The density, mean nearest-neighbour distance and band gap in this table rest on calculations with PBEsol+D3(BJ) in SIESTA and cover 10 crystals of space group Pm-3m. The mean atomic mass does not come from the calculations. It follows from the formula. Band gaps calculated with PBEsol+D3(BJ) are usually smaller than measured ones.

| crystal | density (g/cm³) | mean nearest-neighbour distance (Å) | mean atomic mass (u) | band gap (eV) |
|---|---|---|---|---|
| Sr3PbO | 6.266 | 2.73 | 97.21 | 0.00 |
| Mg3TeC | 4.066 | 2.40 | 42.51 | 0.74 |
| Ca4Te3Se | 4.505 | 3.06 | 77.76 | 1.53 |
| Ca4TeSe3 | 4.212 | 2.96 | 65.60 | 1.80 |
| SrMg3O4 | 3.976 | 2.27 | 28.07 | 2.02 |
| Sr3MgO4 | 4.803 | 2.48 | 43.90 | 2.15 |
| Mg3ZnO4 | 4.506 | 2.10 | 25.29 | 2.44 |
| Li8S3O | 1.811 | 2.22 | 13.97 | 3.00 |
| Na4Br3Cl | 3.208 | 2.87 | 45.89 | 4.55 |
| Na4BrCl3 | 2.635 | 2.80 | 34.78 | 5.02 |

Ca4Te3Se shows the largest mean nearest-neighbour distance in the table, at 3.06 Å, while Mg3ZnO4 shows the smallest mean nearest-neighbour distance, at 2.10 Å. In most pairs of crystals, the one with the larger mean nearest-neighbour distance also has the higher mean atomic mass. Compared with Sr3PbO, Ca4TeSe3 has a larger mean nearest-neighbour distance (2.96 Å against 2.73 Å) and still a mean atomic mass that is lower (65.60 u against 97.21 u).